### The calculated density of states near the Fermi level and lattice parameter a of a set of crystals of space group P-31m

Here are 10 crystals of space group P-31m, each with its density of states near the Fermi level and lattice parameter a as calculated using PBEsol in Quantum ESPRESSO 7.5.

```
crystal  DOS within 0.2 eV of the Fermi level (states/eV per atom)  a (Å)
Mn6O                                                         1.130   4.50
Cr2N                                                         1.006   4.72
V2N                                                          0.535   4.85
PdAs2O6                                                      0.439   4.90
W2N                                                          0.534   5.13
W2C                                                          0.554   5.20
Nb2N                                                         0.387   5.26
Ta2N                                                         0.334   5.26
Ta2C                                                         0.365   5.37
Nb2C                                                         0.469   5.38
```

On the whole, crystals with a higher density of states near the Fermi level have a smaller lattice parameter a, though the rule is not strict. The trend is not without exceptions. The density of states near the Fermi level of Nb2C is higher than that of Ta2N, 0.469 states/eV per atom compared with 0.334 states/eV per atom, but the lattice parameter a of Nb2C is larger: 5.38 Å against 5.26 Å.